I calculated the effective electron mass and elastic constant C12 of 14 crystals that contain arsenic with PBEsol, using VASP, and the table lists the results.

| crystal | structure | electron mass (mₑ) | C12 (GPa) |
|---|---|---|---|
| KSr2AsBr2 | P-6m2 | 0.21 | 20.8 |
| SrAsH | R3m | 0.34 | 24.3 |
| Al2Ga2SbAs3 | P-4m2 | 0.06 | 24.9 |
| Al2Ga2B3As7 | I-4m2 | 0.30 | 29.3 |
| Al4As3P | P-4m2 | 0.30 | 31.8 |
| Al2BAs2P | I-4m2 | 0.37 | 31.9 |
| Ga2BAsP2 | I-4m2 | 0.31 | 37.0 |
| LuAsO4 | I4_1/amd | 0.41 | 46.6 |
| ScAlAs2 | P3m1 | 0.71 | 46.6 |
| Al5As3P2 | R3m | 0.32 | 50.1 |
| BAs | wurtzite | 0.31 | 59.0 |
| Al4GaAs3N2 | I-4m2 | 0.15 | 61.2 |
| InAsO4 | I4_1/a | 0.19 | 142.0 |
| CdAs2O6 | P-31m | 0.25 | 143.3 |

In this table the effective electron mass and the elastic constant C12 show no clear relation. I compared the 3 crystals that contain oxygen with the remainder. Their mean elastic constant C12 is 110.6 GPa, that of the others 37.9 GPa. The highest elastic constant C12 in the table belongs to CdAs2O6 (143.3 GPa), the lowest to KSr2AsBr2 (20.8 GPa).